### Density of states near the Fermi level, distance to the site's neighbours and change in volume per atom in a set of point defects in crystals that contain aluminium

For 9 point defects in crystals that contain aluminium the calculated density of states near the Fermi level, distance to the site's neighbours and change in volume per atom are given below. The calculations used PBEsol and were run in VASP.

| crystal | crystal structure | defect | DOS within 0.4 eV of the Fermi level (states/eV per atom) | mean distance to neighbours (Å) | change in volume (%) |
|---|---|---|---|---|---|
| AlRu | P4/mmm | 25% Ga, +3% biaxial strain in the (001) plane | 0.763 | 2.78 | 0.0 |
| Al4NiCu3 | P4/mmm | 6.25% In | 0.244 | 2.78 | 1.9 |
| Al4CoNiRu2 | R-3m | Mo-doped, cell of 32 atoms | 0.389 | 2.57 | 1.0 |
| AlPtMo6 | Pm-3 | Ga-doped, cell of 32 atoms | 0.652 | 2.76 | -0.2 |
| AlNi4As3 | P-6m2 | Hg-doped, cell of 32 atoms | 0.540 | 2.55 | 1.6 |
| AlCo | CsCl type | Cr-doped, cell of 32 atoms | 0.607 | 2.44 | 0.0 |
| AlAg | Pm | Ga-doped, cell of 32 atoms | 0.306 | 2.85 | 0.1 |
| SrAl2 | cubic Laves | 6.25% Ba | 0.505 | 3.46 | 0.4 |
| NaZrAl4 | Pm | Hg-doped, cell of 24 atoms | 0.478 | 3.05 | 1.0 |

Crystals with a larger change in volume per atom tend to have a lower density of states near the Fermi level, though not in every case. For Hg-doped AlNi4As3 and Ga-doped AlAg the order is different: Hg-doped AlNi4As3 has the larger change in volume per atom (1.6 % versus 0.1 %), while its density of states near the Fermi level (0.540 states/eV per atom) is higher than that of Ga-doped AlAg (0.306 states/eV per atom). Of all entries, AlRu with 25% Ga shows the highest density of states near the Fermi level (0.763 states/eV per atom) and Al4NiCu3 with 6.25% In the lowest (0.244 states/eV per atom).